Distance to the site's neighbours, density of states near the Fermi level and change in volume per atom of point defects in crystals that contain boron, computed values

The distance to the site's neighbours, density of states near the Fermi level and change in volume per atom of the 12 point defects in crystals that contain boron in the following table are calculated values, obtained with r2SCAN as implemented in VASP.

| crystal | crystal structure | defect | mean distance to neighbours (Å) | DOS within 0.4 eV of the Fermi level (states/eV per atom) | change in volume (%) |
|---|---|---|---|---|---|
| LaRu3B2 | P6/mmm | 16.7% Y | 3.1444 | 0.669 | -0.552 |
| LaB6 | Pm-3m | Ca-doped, cell of 56 atoms | 3.0446 | 0.126 | -0.145 |
| YNi4B | P6/mmm | 25% Sc | 2.8318 | 0.535 | -1.513 |
| W2B | I4/mcm | Hf-doped, cell of 24 atoms | 2.8023 | 0.471 | 1.300 |
| CdSnB4 | Pmmm | 12.5% As | 2.7362 | 0.257 | 1.080 |
| TaB2 | P6/mmm | 25% Nb | 2.4381 | 0.310 | 0.242 |
| AlB2 | P6/mmm | Si-doped, cell of 24 atoms | 2.3972 | 0.124 | 0.776 |
| GaBSb2 | R3m | 25% Ge | 2.3547 | 0.173 | -6.951 |
| Mn2B | I4/mcm | P-doped, cell of 24 atoms | 2.2029 | 0.994 | 2.797 |
| CrB4 | Pnnm | 6.25% S | 2.0173 | 0.234 | 6.156 |
| ReB2 | P6_3/mmc | P-doped, cell of 24 atoms | 1.9820 | 0.162 | 2.947 |
| WB2 | P6_3/mmc | 3.12% Al | 1.9167 | 0.269 | 2.583 |

- The change in volume per atom is largest for CrB4 with 6.25% S, at 6.156 %, and smallest for GaBSb2 with 25% Ge, at -6.951 %.
- There is a general tendency for the change in volume per atom to be smaller in crystals whose distance to the site's neighbours is larger.
- The tendency does not hold for every pair. Hf-doped W2B has the larger distance to the site's neighbours (2.8023 Å against 2.3547 Å for GaBSb2 with 25% Ge), yet its change in volume per atom of 1.300 % is larger than that of GaBSb2 with 25% Ge, at -6.951 %.
- A further exception concerns CrB4 with 6.25% S and WB2 with 3.12% Al: CrB4 with 6.25% S has the larger distance to the site's neighbours of the two, 2.0173 Å against 1.9167 Å, yet its change in volume per atom is larger than that of WB2 with 3.12% Al, with 6.156 % compared with 2.583 %.
- Similar distances to the site's neighbours, 2.3972 Å for Si-doped AlB2 and 2.3547 Å for GaBSb2 with 25% Ge, go here with distinctly different changes in volume per atom, 0.776 % and -6.951 %.